## Values of minimum direct gap, mean nearest-neighbour distance and effective electron mass in crystals of space group Cmce

For 9 crystals of space group Cmce, the minimum direct gap, mean nearest-neighbour distance and effective electron mass given below were calculated with PBEsol using VASP 6.6.1. The column for mean atomic mass reflects only the formula of each crystal, not any calculated property.

```
crystal	minimum direct gap (eV)	mean atomic mass (u)	mean nearest-neighbour distance (Å)	electron mass (mₑ)
KBeN	1.61	21	2.046	0.4
MgHfO3	3.45	50	2.054	0.6
Ba4Ti3O10	2.02	50	2.137	0.7
Sr2SnO4	3.15	51	2.155	0.4
Ba2BeO3	2.91	55	2.019	0.7
LaSO	1.94	62	2.280	0.6
Bi2TeO6	1.34	71	2.073	0.5
LaSeO	1.33	78	2.395	0.5
Na2Te3	0.59	86	3.089	0.2
```

Of all entries, the largest mean nearest-neighbour distance belongs to Na2Te3 (3.089 Å) and the smallest mean nearest-neighbour distance to Ba2BeO3 (2.019 Å). On the whole, the mean atomic mass increases with the mean nearest-neighbour distance, though the trend admits exceptions. Ba4Ti3O10 has a larger mean nearest-neighbour distance than Ba2BeO3 (2.137 Å against 2.019 Å), yet its mean atomic mass is lower, at 50 u against 55 u.